The maximum zone-centre phonon frequency without LO shift, bulk modulus, Young's modulus and density of 9 crystals of space group Pmmm were computed at the MACE-MPA-0 level with MACE 0.3.16. The table below gives the results.

```
crystal,"max. phonon at Γ, no LO shift (cm⁻¹)",bulk modulus (GPa),Young's modulus (GPa),density (g/cm³)
Al7Ag,256.6,81,65,3.7
Fe3NiSi8,327.1,152,88,4.7
Fe2CoPt,218.5,191,186,11.7
MnNi4Pd2Pt,232.6,183,210,11.1
MnFe2Co,278.8,165,214,8.1
FeCoPdPt,199.6,197,241,12.5
FeCoNi2,257.6,202,260,8.6
V4CN3,593.1,304,332,6.2
CoNiRu2,213.9,264,340,10.7
```

Where the maximum zone-centre phonon frequency without LO shift was higher, the density was usually lower. An exception appeared between MnFe2Co and Al7Ag. The maximum zone-centre phonon frequency without LO shift was 278.8 cm⁻¹ for MnFe2Co and 256.6 cm⁻¹ for Al7Ag, but the density was 8.1 g/cm³ and 3.7 g/cm³, so the density of MnFe2Co was higher.